The table lists maximum shift of a host atom and outward shift of the neighbours for 19 point defects in crystals that contain silicon, all calculated with Tersoff in LAMMPS.

| crystal | crystal structure | defect | max. shift of a host atom (Å) | mean outward shift of neighbours (Å) |
|---|---|---|---|---|
| Si7C | Amm2 | Si-on-C antisite, cell of 32 atoms | 0.38 | 0.339 |
| Si5C | P-6m2 | Si-on-C antisite, cell of 36 atoms | 0.33 | 0.315 |
| Si11Ge | P3m1 | Si vacancy (site 10 of 11), cell of 35 atoms | 0.27 | 0.267 |
| Si3Ge | Imm2 | Si vacancy (next to 1 Ge and 3 Si), +1% biaxial strain in the (010) plane, cell of 31 atoms | 0.84 | 0.201 |
| SiGe2 | C2/m | Ge vacancy (next to 2 Ge and 2 Si), +0.5% biaxial strain in the (001) plane, cell of 35 atoms | 0.22 | 0.178 |
| Si5Ge | P3m1 | Ge vacancy, cell of 23 atoms | 0.22 | 0.141 |
| SiGe4 | R-3m | Ge vacancy (site 2 of 4), cell of 29 atoms | 0.12 | 0.104 |
| Si3Ge5 | Cm | Ge vacancy (site 2 of 5), cell of 31 atoms | 0.16 | 0.101 |
| SiGe11 | Cm | Ge vacancy (site 11 of 11), cell of 23 atoms | 0.14 | 0.096 |
| SiGe7 | P3m1 | Ge vacancy (site 2 of 7), cell of 31 atoms | 0.11 | 0.085 |
| Si7Ge | Pm | Ge-on-Si antisite (site 1 of 7), cell of 32 atoms | 0.04 | 0.035 |
| Si5Ge9 | R3m | Ge-on-Si antisite (site 2 of 5), cell of 42 atoms | 0.04 | 0.033 |
| Si15Ge | Cm | Si vacancy (site 8 of 15), cell of 47 atoms | 0.64 | -0.007 |
| Si3Ge2 | R3m | Si-on-Ge antisite (next to 4 Ge), cell of 40 atoms | 0.03 | -0.029 |
| Si4Ge3 | R3m | Si-on-Ge antisite (site 3 of 6), cell of 42 atoms | 0.04 | -0.032 |
| SiC | R3m | C vacancy (site 5 of 5), cell of 39 atoms | 0.35 | -0.119 |
| SiO2 | Imma | O vacancy (site 2 of 3), cell of 35 atoms | 0.55 | -0.329 |
| SiGe | Cm | Si vacancy (site 3 of 4), cell of 31 atoms | 0.56 | -0.387 |
| Si2Ge3 | R3m | Si vacancy (site 3 of 4), cell of 29 atoms | 2.46 | -0.593 |

No clear relation between maximum shift of a host atom and outward shift of the neighbours shows up in this table.